### Calculated Drude plasma energy, product of resistivity and mean free path and Fermi velocity of crystals of two elements

The table holds calculated Drude plasma energy, product of resistivity and mean free path and Fermi velocity of 10 crystals of two elements. Method: LDA. Program: VASP. The mean atomic mass follows directly from the formula. It was not calculated.

```
crystal            Drude plasma energy (eV)  resistivity × mean free path (×10⁻¹⁶ Ω m²)  mean atomic mass (u)  mean Fermi velocity (×10⁵ m/s)
ScSb (rock salt)                        3.2                                        34.9                  83.4                           6.947
GaCo (CsCl type)                        4.4                                        13.1                  64.3                           2.726
TiH2 (fluorite)                         3.0                                        10.4                  16.6                           1.960
LaZn (CsCl type)                        5.3                                        10.1                 102.1                           4.543
ScAg (CsCl type)                        5.0                                         9.9                  76.4                           4.338
Al2Ni (P-3m1)                           6.5                                         9.4                  37.6                           6.193
TiGa (P4/mmm)                           5.0                                         9.3                  58.8                           4.249
LiPd (CsCl type)                        7.4                                         8.4                  56.7                           7.542
NbMo2 (CdI2 type)                       8.4                                         6.6                  94.9                           7.717
GaRu (CsCl type)                        7.7                                         5.6                  85.4                           4.909
```

A higher Drude plasma energy mostly goes with a higher Fermi velocity. LaZn and ScSb break the trend. The Drude plasma energy is higher for LaZn (5.3 eV) than for ScSb (3.2 eV). The Fermi velocity is lower for LaZn (4.543 ×10⁵ m/s) than for ScSb (6.947 ×10⁵ m/s). NbMo2 has the highest Fermi velocity in the table, 7.717 ×10⁵ m/s. The lowest Fermi velocity belongs to TiH2, with 1.960 ×10⁵ m/s.